## Ionisation energy, surface energy, minimum direct gap and electron affinity in films with (110) faces, computed values

Below are ionisation energy, surface energy, minimum direct gap and electron affinity for 15 films with (110) faces. All numbers come from PBE calculations run in VASP 6.6.1.

```
crystal        crystal structure    film  ionisation energy (eV)  surface energy (J/m²)  minimum direct gap (eV)  electron affinity (eV)
CsKSnCl6(110)              F-43m  11.2 Å                     7.2                  0.066                      2.6                     4.6
CsKF2(110)                P4/mmm  11.7 Å                     5.2                  0.074                      4.5                     0.8
Pb2SeS(110)                 P4mm  12.3 Å                     4.5                  0.147                      1.2                     3.3
CdTe(110)            zinc blende   9.3 Å                     5.3                  0.200                      1.4                     3.9
Cd3Se2S(110)              Cmc2_1   4.2 Å                     6.0                  0.215                      2.2                     3.8
CdSe(110)            zinc blende  13.1 Å                     5.7                  0.266                      1.1                     4.6
TlAs(110)            zinc blende   6.7 Å                     4.7                  0.318                      0.4                     4.4
AlCuTe2(110)               I-42d   8.6 Å                     5.0                  0.319                      1.3                     4.0
Na2Se(110)          antifluorite  19.4 Å                     4.6                  0.336                      2.0                     2.7
CdS(110)             zinc blende  14.6 Å                     6.0                  0.352                      1.4                     4.5
Pb6SeS5(110)                P2/m   3.7 Å                     4.4                  0.404                      0.7                     3.6
ZnS(110)             zinc blende   9.6 Å                     6.1                  0.415                      2.3                     3.7
Ga2O3(110)                  C2/m  12.0 Å                     6.8                  1.350                      1.8                     5.0
SiO2(110)                    I-4  12.5 Å                     8.1                  1.588                      3.7                     4.4
HfC(110)             zinc blende  10.7 Å                     3.2                  1.962                      0.4                     3.0
```

In general, ionisation energy and minimum direct gap go up together here, with a few departures. Not every pair fits. Ga2O3(110) has 6.8 eV for the ionisation energy and CsKF2(110) has 5.2 eV, but the minimum direct gap of Ga2O3(110) (1.8 eV) is smaller than that of CsKF2(110) (4.5 eV). Here too the tendency breaks down. With 5.7 eV, CdSe(110) has a higher ionisation energy than Na2Se(110) (4.6 eV). Its minimum direct gap of 1.1 eV is nonetheless smaller than the 2.0 eV found for Na2Se(110). Compare CsKF2(110) and CdTe(110). Their ionisation energies almost match (5.2 eV, 5.3 eV), while their minimum direct gaps differ clearly (4.5 eV, 1.4 eV).